This page collects calculated minimum direct gaps for 9 crystals that contain silicon. The calculations used WC in Quantum ESPRESSO. We did not relax the structures again here. They had already been relaxed with LDA. Note on the mass column: these values come from the formulas, not from the calculations.

| crystal | structure | minimum direct gap (eV) | mean atomic mass (u) |
|---|---|---|---|
| Si4GeSn5 | Imm2 | 0.547 | 77.85 |
| Hf2TiSiO8 | I-4m2 | 3.934 | 46.74 |
| Ga2Cd3SiO8 | Cm | 0.764 | 45.20 |
| Si7Ge | R3m | 1.306 | 33.65 |
| ZnSiN2 | R3m | 0.786 | 30.37 |
| Si2GeO6 | C222 | 4.840 | 24.98 |
| TiSi4C5 | R3m | 1.558 | 22.03 |
| Si3N4 | P31c | 4.638 | 20.04 |
| SiO2 | Cc | 5.820 | 20.03 |

- In this table, the mean atomic mass tends to drop as the minimum direct gap rises.
- An example against the trend: Hf2TiSiO8 has a minimum direct gap of 3.934 eV, ZnSiN2 one of 0.786 eV. The mean atomic mass of Hf2TiSiO8 is 46.74 u, which is higher than 30.37 u for ZnSiN2.
- The largest minimum direct gap in the table belongs to SiO2, at 5.820 eV. The smallest belongs to Si4GeSn5, at 0.547 eV.